## Computed density, mean nearest-neighbour distance, minimum optical phonon frequency and maximum zone-centre phonon frequency without LO shift for crystals that contain nickel

We calculated the density, mean nearest-neighbour distance, minimum optical phonon frequency and maximum zone-centre phonon frequency without LO shift of 11 crystals that contain nickel with PET-OMat-S, using UPET 0.3.1, and list them in the following table.

```
crystal	density (g/cm³)	mean nearest-neighbour distance (Å)	min. optical phonon at Γ (cm⁻¹)	max. phonon at Γ, no LO shift (cm⁻¹)
Cs2TlNiF6 (Fm-3m)	5.832	2.3166	65.87	361.8
VNiIr2Si4 (P4/mmm)	9.911	2.5211	51.70	387.5
MnCo2Ni (Pmm2)	8.701	2.4568	143.94	264.9
LaNi2Si3 (P6/mmm)	6.222	2.5399	117.12	369.8
In8Ni2AgAu (P422)	8.906	2.8347	35.55	184.6
CoNiW2 (Pmmm)	15.185	2.6451	73.48	237.4
Li3VNi3O8 (R-3m)	4.329	1.9652	-201.60	651.7
FeNi3B4 (Pm)	7.150	1.9533	182.59	769.0
Co3Ni4Pt (P2/m)	10.963	2.4633	121.69	260.5
Y2AlGaNi8 (Cmmm)	7.317	2.5072	95.09	401.4
Al6Co2NiRu3 (Cmmm)	6.969	2.5358	110.17	359.6
```

Across the table, a higher maximum zone-centre phonon frequency without LO shift generally occurs with a smaller mean nearest-neighbour distance. LaNi2Si3 runs against this trend: its maximum zone-centre phonon frequency without LO shift is higher than that of Co3Ni4Pt (369.8 cm⁻¹ against 260.5 cm⁻¹), yet its mean nearest-neighbour distance is larger (2.5399 Å against 2.4633 Å). Values of maximum zone-centre phonon frequency without LO shift range from 184.6 cm⁻¹ for In8Ni2AgAu to 769.0 cm⁻¹ for FeNi3B4. Averaged over the 4 crystals that contain cobalt, the maximum zone-centre phonon frequency without LO shift is 280.6 cm⁻¹, against 446.5 cm⁻¹ for the rest.

The phonon frequencies in the table include negative values. These stand for imaginary frequencies, which show that the structure is not stable in this form. Calculations of this kind do not show whether all of these crystals can be made. Some of them exist only on paper.